Density of states near the Fermi level and formation energy for crystals that contain phosphorus

We calculated density of states near the Fermi level and formation energy for 14 crystals that contain phosphorus. The method was PBE. The program was VASP. The results are listed below. The column of mean atomic mass comes from the chemical formula alone.

| crystal | DOS within 0.2 eV of the Fermi level (states/eV per atom) | formation energy (eV/atom) | mean atomic mass (u) |
|---|---|---|---|
| FeAuP (P-62m) | 0.830 | 0.284 | 95 |
| TiTa3P4 (Pm-3m) | 0.713 | -0.609 | 89 |
| SrPd2AsP (P4mm) | 0.349 | -0.782 | 81 |
| Ga3Sb2P (P3m1) | 0.055 | -0.179 | 81 |
| Hf2ZnGeP4 (I-4) | 0.349 | -0.321 | 77 |
| RuMoP (P-62m) | 0.971 | -0.498 | 76 |
| InGe2BiP4 (I-4) | 0.404 | 0.152 | 74 |
| ZrPdP2 (P4/nmm) | 0.532 | -0.841 | 65 |
| Cu4SnP4 (P-43m) | 0.501 | 0.105 | 55 |
| Cr2PdRuP4 (P-3m1) | 0.569 | -0.404 | 54 |
| SnP3 (R-3m) | 0.235 | -0.033 | 53 |
| VMoP2 (P-6m2) | 0.792 | -0.482 | 52 |
| MnP (Pnma) | 0.525 | -0.649 | 43 |
| YSc2Al2P5 (R3m) | 0.152 | -0.989 | 39 |

Sorting by density of states near the Fermi level gives no clear order in mean atomic mass. The density of states near the Fermi level ranges from 0.055 states/eV per atom for Ga3Sb2P to 0.971 states/eV per atom for RuMoP.